We report the density and mean nearest-neighbour distance of 14 crystals of space group C2/m, calculated at the PBEsol level with VASP. The formula alone determines the mean atomic mass listed in the table.

| crystal | mean atomic mass (u) | density (g/cm³) | mean nearest-neighbour distance (Å) |
|---|---|---|---|
| Li2AlNiO4 | 20.44 | 4.17 | 1.9368 |
| Ca2LiAl3 | 28.01 | 2.17 | 2.9819 |
| ZrTi5N6 | 34.55 | 5.87 | 2.0854 |
| Li2ScSbS4 | 38.60 | 3.45 | 2.6120 |
| Li3La2YO6 | 40.30 | 4.04 | 1.9251 |
| Sr6ZnRu2O12 | 46.92 | 5.76 | 2.0948 |
| LiPSe2 | 48.96 | 4.13 | 2.3856 |
| CoMo2S4 | 54.15 | 6.18 | 2.3002 |
| Zn2GePb2O8 | 57.37 | 7.17 | 1.9626 |
| ZrHfTiN3 | 59.93 | 9.16 | 2.1805 |
| CsLaNi4As4 | 80.63 | 7.07 | 2.4988 |
| Ta6MnCoC8 | 80.98 | 13.33 | 1.8705 |
| Ta5NbRu6 | 133.67 | 14.29 | 2.6935 |
| ZnPb5Te6 | 155.58 | 8.19 | 3.0299 |

No clear relation between mean atomic mass and mean nearest-neighbour distance is apparent in this table.